The table summarizes the minimum optical phonon frequency and maximum zone-centre phonon frequency without LO shift computed for 14 crystals of space group Imm2 that contain nitrogen, using the PET-OMat-S method as implemented in UPET 0.3.1.

\begin{tabular}{lrr}
\hline
crystal & min. optical phonon at Γ (cm⁻¹) & max. phonon at Γ, no LO shift (cm⁻¹) \\
\hline
ZrHfCr3N5 & -91.9 & 609 \\
ZrNb2Cr2N5 & -173.5 & 568 \\
YAlGaN3 & -228.3 & 607 \\
TiVMoN3 & -196.4 & 603 \\
ZrNb2Mo2N5 & -211.8 & 613 \\
NaNO2 & 121.5 & 1307 \\
ZrCrMoN3 & -265.2 & 835 \\
HfTiVN3 & 123.9 & 602 \\
ZrVMoN3 & -298.0 & 789 \\
ZrMo2CN2 & -123.2 & 671 \\
V4Ru4N & -45.5 & 600 \\
ZrHfTi3N5 & 118.5 & 566 \\
TiTaVN3 & -103.1 & 608 \\
Ta2NbCN2 & 144.0 & 710 \\
\hline
\end{tabular}

The upper end of the minimum optical phonon frequency range is occupied by Ta2NbCN2 (144.0 cm⁻¹) and the lower end by ZrVMoN3 (−298.0 cm⁻¹). For the crystals considered here, maximum zone-centre phonon frequency without LO shift and minimum optical phonon frequency vary largely independently of each other. A negative frequency in the table is to be read as an imaginary one, and it signifies that the structure is unstable in this form.